# Crystals of four elements and their calculated elastic constant C11, elastic constant C44 and elastic constant C12

The following table gives calculated values of elastic constant C11, elastic constant C44 and elastic constant C12 for 10 crystals of four elements. The calculations were carried out in SevenNet 0.13.0 at the SevenNet-0 level. The mean atomic mass is included for comparison. It follows from the formula and is not an outcome of the calculations. The calculations leave open whether each crystal can be made in practice, and some of them exist only on paper.

\begin{tabular}{lrrrrr}
\hline
crystal & structure & mean atomic mass (u) & C11 (GPa) & C44 (GPa) & C12 (GPa) \\
\hline
K2ZrZnSe4 & F-43m & 68.84 & 69.18 & 8.9 & 69 \\
CaGaAsO & P6\_3mc & 50.18 & 85.88 & 22.6 & 32 \\
MgGa2N2F2 & F-43m & 32.82 & 88.26 & 42.5 & 99 \\
LiMn6In3Sb3 & P-6m2 & 80.49 & 88.75 & 30.8 & 67 \\
MgScGaC2 & P-4m2 & 32.60 & 112.07 & 40.0 & 155 \\
CaV2PbO6 & P4/mmm & 44.52 & 177.28 & 63.5 & 121 \\
La2ScFeO6 & P-6m2 & 47.46 & 177.79 & 70.7 & 121 \\
Si5Ge2SnC4 & P3m1 & 37.70 & 180.69 & 42.7 & 79 \\
Mn2Fe3Ni4Pd & P4mm & 61.86 & 192.64 & 76.6 & 61 \\
BaLaCu2O6 & P4/mmm & 49.93 & 213.58 & 58.6 & 110 \\
\hline
\end{tabular}

As a rule, though not without exceptions, the crystals with a higher elastic constant C44 are also those with a higher elastic constant C11. An exception to the trend appears when CaV2PbO6 is compared with Si5Ge2SnC4. The elastic constant C44 of CaV2PbO6, 63.5 GPa, is higher than that of Si5Ge2SnC4, 42.7 GPa, and still its elastic constant C11 is lower, 177.28 GPa against 180.69 GPa. A second departure from this tendency appears for La2ScFeO6 and BaLaCu2O6: although La2ScFeO6 has the higher elastic constant C44 (70.7 GPa against 58.6 GPa), its elastic constant C11 of 177.79 GPa is lower than the 213.58 GPa found for BaLaCu2O6.